**Density and mean nearest-neighbour distance for a set of crystals of space group Pmm2 that contain tellurium**

Here we look at 12 crystals of space group Pmm2 that contain tellurium. Their density and mean nearest-neighbour distance were calculated in VASP 6.6.1 with PBEsol, and the table below shows the results. Only the mean atomic mass stands apart here, as it is obtained from the formula and not from the calculations.

| crystal | mean atomic mass (u) | density (g/cm³) | mean nearest-neighbour distance (Å) |
|---|---|---|---|
| PdPtTeS | 115.29 | 8.678 | 2.4076 |
| Hg4Te3Se | 158.02 | 7.917 | 2.7459 |
| LiBTeSe | 56.08 | 4.628 | 2.2523 |
| CdAu2GeTe4 | 136.17 | 7.298 | 2.6822 |
| Cd4TeS3 | 84.18 | 5.198 | 2.5636 |
| CdHg3Te3Se | 146.99 | 7.400 | 2.7420 |
| Ag2HgSnTe4 | 130.68 | 6.580 | 2.7365 |
| Zn4TeSeS2 | 66.53 | 5.012 | 2.4032 |
| K2In2TeSO2 | 62.44 | 3.954 | 2.3678 |
| ScGaTe2H2 | 61.98 | 5.848 | 2.2160 |
| Zn4Te3Se | 90.41 | 5.668 | 2.5393 |
| Cd4Te3Se | 113.93 | 5.798 | 2.7279 |

The mean nearest-neighbour distance ranges from 2.2160 Å for ScGaTe2H2 up to 2.7459 Å for Hg4Te3Se. On the whole, the mean atomic mass rises along with the mean nearest-neighbour distance: where the mean nearest-neighbour distance is larger, the mean atomic mass is usually higher too. You can see an exception in Cd4TeS3 and PdPtTeS: Cd4TeS3 has the larger mean nearest-neighbour distance of the two, 2.5636 Å compared with 2.4076 Å, and still its mean atomic mass (84.18 u) is lower than that of PdPtTeS (115.29 u). In mean nearest-neighbour distance, PdPtTeS and Zn4TeSeS2 hardly differ (2.4076 Å against 2.4032 Å). In mean atomic mass, however, they do: 115.29 u for PdPtTeS, 66.53 u for Zn4TeSeS2.